Data set: volume per atom, density and band gap of crystals that contain iodine

VASP 6.6.1 was used with r2SCAN to calculate the volume per atom, density and band gap of the 9 crystals that contain iodine tabulated below. The column giving mean atomic mass is obtained from each formula and is not an outcome of the calculations.

```
crystal    structure  mean atomic mass (u)  volume per atom (Å³)  density (g/cm³)  band gap (eV)
KIO3             R3m                  42.8                  17.6              4.0            2.9
KIO3          P2_1/m                  42.8                  19.3              3.7            3.6
NaAsIN           R3m                  59.7                  19.4              5.1            0.5
Zn4CI4        I4/mmm                  86.8                  23.0              6.3            0.0
Cu2ICl         P-4m2                  72.4                  23.1              5.2            1.2
MgCuPI          Pmm2                  61.4                  25.8              4.0            0.0
K2MgI4        I4/mmm                  87.2                  42.1              3.4            3.1
Cs2AgSbI6     P4/mmm                 125.7                  44.1              4.7            0.0
Rb2IBr        P4/mmm                  94.4                  46.5              3.4            4.6
```

On the whole, density and band gap move in opposite directions: where the density is higher, the band gap tends to be smaller. Cu2ICl and MgCuPI go against this tendency. The density of Cu2ICl is higher (5.2 g/cm³ compared with 4.0 g/cm³), but its band gap, at 1.2 eV, is larger than the 0.0 eV of MgCuPI. Taking only the 3 crystals that contain potassium, the mean band gap comes to 3.2 eV. The other crystals give a mean of 1.0 eV.